Below are 17 crystals of two elements. The columns give their maximum atomic spin moment and density of states near the Fermi level. These values come from PBEsol calculations in CP2K 2026.2. All structures had been relaxed with PBE before this step. Mean atomic mass is taken from the formula. It is not part of the computed results.

| crystal | structure | mean atomic mass (u) | max. spin moment of an atom (μB) | DOS within 0.2 eV of the Fermi level (states/eV per atom) |
|---|---|---|---|---|
| Au7Mo | Im-3m | 184.34 | 0.00 | 1.244 |
| TaMn | Cmmm | 117.94 | 0.00 | 1.125 |
| CoAg | WC type | 83.40 | 1.93 | 1.054 |
| CoPd | P-3m1 | 82.68 | 0.02 | 3.186 |
| Co2Pd | CdI2 type | 74.76 | 1.84 | 0.879 |
| Ni2Pd | P6_3/mmc | 74.60 | 0.88 | 2.006 |
| Ni2Pd | CdI2 type | 74.60 | 0.78 | 1.688 |
| Fe5Mo3 | Im-3m | 70.88 | 2.50 | 1.032 |
| Ni3Pd | R-3m | 70.62 | 0.00 | 2.942 |
| MnGa | P4/mmm | 62.33 | 2.75 | 0.473 |
| Ni3Cu | I4/mmm | 59.91 | 0.60 | 1.268 |
| Fe5Co3 | Cmmm | 57.00 | 2.71 | 0.593 |
| Fe5Ni3 | Cmmm | 56.91 | 2.81 | 0.776 |
| Fe2Ni | P-3m1 | 56.79 | 2.66 | 1.189 |
| ScNi5 | P6/mmm | 56.40 | 0.39 | 0.971 |
| CrSi2 | fluorite | 36.06 | 3.03 | 0.543 |
| VO2 | rutile | 27.65 | 1.19 | 0.503 |

- Consider the 4 crystals that contain iron. On average their maximum atomic spin moment is 2.67 μB. The other crystals average 1.03 μB.
- The density of states near the Fermi level mostly falls as the maximum atomic spin moment grows. A few crystals may break this pattern.
- Compare Ni2Pd (P6_3/mmc) with TaMn. The maximum atomic spin moment is larger for Ni2Pd (P6_3/mmc), at 0.88 μB against 0.00 μB. The density of states near the Fermi level of Ni2Pd (P6_3/mmc), 2.006 states/eV per atom, is nevertheless higher than that of TaMn, 1.125 states/eV per atom.